# Calculated net spin moment per atom and formation energy of crystals of four elements

With PBE+U in VASP 6.6.1, the net spin moment per atom and formation energy were calculated for 9 crystals of four elements, and the table collects the results. Only the mean atomic mass is taken directly from the formula.

| crystal | net moment per atom (μB) | mean atomic mass (u) | formation energy (eV/atom) |
|---|---|---|---|
| Ba2NiSeO6 (Fm-3m) | 0.000 | 50.8 | -2.035 |
| Cr4Bi2O9F2 (C2/m) | 0.588 | 47.5 | -2.072 |
| MnAg2SiO4 (Pmn2_1) | 0.625 | 45.3 | -1.819 |
| LiTaMnO4 (P4_322) | 0.000 | 43.8 | -2.826 |
| V2Fe2Sb2O9 (P2_1/c) | 0.000 | 40.1 | -1.959 |
| Sr2Ca2Mn2O7 (P2_1/c) | 0.615 | 36.7 | -2.778 |
| CsK2VF7 (P4/mbm) | 0.091 | 35.9 | -3.131 |
| Co2NiPO7 (Cm) | 0.000 | 29.0 | -1.606 |
| V2CoO3F6 (C2) | 0.417 | 26.9 | -2.467 |

In this table, the formation energy and the net spin moment per atom show no clear connection. Although the formation energy of Ba2NiSeO6 (-2.035 eV/atom) is close to that of Cr4Bi2O9F2 (-2.072 eV/atom), their net spin moment per atom differs clearly: 0.000 μB against 0.588 μB. Some of these crystals exist only on paper, and calculations of this kind cannot show whether all of them can be made.